Crystals that contain antimony: mean nearest-neighbour distances

Using rev-vdW-DF2 in VASP 6.6.1, we calculated the mean nearest-neighbour distances of 13 crystals that contain antimony, and the results are listed below. For mean atomic mass, the formula is all that is needed, so this column is not a calculated property.

| crystal | structure | mean nearest-neighbour distance (Å) | mean atomic mass (u) |
|---|---|---|---|
| Ge2BiSb3Te8 | R3m | 3.01 | 124.31 |
| Ga3B3Sb2N4 | P3m1 | 1.96 | 45.10 |
| Sb4Te3Se3 | C2/m | 2.90 | 110.68 |
| Al2SbCl | P-6m2 | 2.64 | 52.79 |
| Al3Sb3As4P2 | Cm | 2.50 | 67.32 |
| ZnNiSb | half-Heusler | 2.56 | 81.94 |
| WSbI | P-6m2 | 2.81 | 144.17 |
| GeSb2Te2S2 | R-3m | 2.86 | 90.78 |
| CoSbS3 | P4mm | 2.29 | 55.37 |
| InGe2SbS5 | R3m | 2.59 | 60.24 |
| GaSb3Te2Se2S2 | Cm | 2.69 | 91.23 |
| B2SbN3 | Fmm2 | 1.56 | 30.90 |
| Al2GaSb3As4P2 | Cm | 2.50 | 70.88 |

In most cases, the crystals with a higher mean atomic mass also show a larger mean nearest-neighbour distance. Counterexample: Al2GaSb3As4P2, mean atomic mass 70.88 u, mean nearest-neighbour distance 2.50 Å, against Al2SbCl, mean atomic mass 52.79 u, mean nearest-neighbour distance 2.64 Å. The mean atomic mass is higher for Al2GaSb3As4P2, the mean nearest-neighbour distance smaller.